**Fermi velocity and density of states near the Fermi level for a set of elemental crystals**

The table lists Fermi velocity and density of states near the Fermi level for 11 elemental crystals, calculated with HSE06 in the unnamed plane-wave code. Relaxation of the structures had been done separately with r2SCAN.

```
crystal	structure	mean Fermi velocity (×10⁵ m/s)	DOS within 0.2 eV of the Fermi level (states/eV per atom)
Pd	fcc	3.698	1.536
Pt	P6_3/mmc	4.580	1.225
Pt	R-3m	5.381	1.186
Pt	hcp	5.408	1.091
Ir	hcp	6.541	0.952
Ti	P6/mmm	2.442	0.476
Mo	bcc	9.698	0.443
In	I4/mmm	17.970	0.372
W	bcc	9.925	0.299
Au	R-3m	14.883	0.252
Ag	P6_3/mmc	15.846	0.239
```

- Fermi velocity and density of states near the Fermi level tend to move in opposite directions here. Crystals with a higher Fermi velocity mostly show a lower density of states near the Fermi level.
- Pt (R-3m) and Ti do not follow this tendency. Pt (R-3m) has the higher Fermi velocity (5.381 ×10⁵ m/s against 2.442 ×10⁵ m/s), but its density of states near the Fermi level is higher (1.186 states/eV per atom against 0.476 states/eV per atom).
- Mean Fermi velocity: 5.123 ×10⁵ m/s for the 3 crystals that contain platinum, 10.125 ×10⁵ m/s for the remaining ones.